## Mean nearest-neighbour distance and work function for a set of films with (110) faces

This table gives the mean nearest-neighbour distance and work function of 8 films with (110) faces. The figures were calculated, using r2SCAN within the unnamed code.

| crystal | crystal structure | film | mean nearest-neighbour distance (Å) | work function (eV) |
|---|---|---|---|---|
| Ac(110) | fcc | 7.8 Å | 3.8841 | 2.7 |
| NbO(110) | Pm-3m | 13.8 Å | 2.0779 | 3.2 |
| TiTaC2(110) | P4/mmm | 8.8 Å | 2.1269 | 3.8 |
| Hf2AlPt2Sb(110) | I-42d | 6.6 Å | 2.6015 | 4.2 |
| Nb4WMo5(110) | P4/mmm | 9.0 Å | 2.7030 | 4.4 |
| Ta3WMo2(110) | P4/mmm | 4.5 Å | 2.6585 | 4.6 |
| PdPt2(110) | I4/mmm | 3.9 Å | 2.6911 | 5.6 |
| CuSe(110) | zinc blende | 7.6 Å | 2.2925 | 5.7 |

The largest work function in the table belongs to CuSe(110), at 5.7 eV, and the smallest to Ac(110), at 2.7 eV. We find no clear pattern linking the mean nearest-neighbour distance to the work function in this set.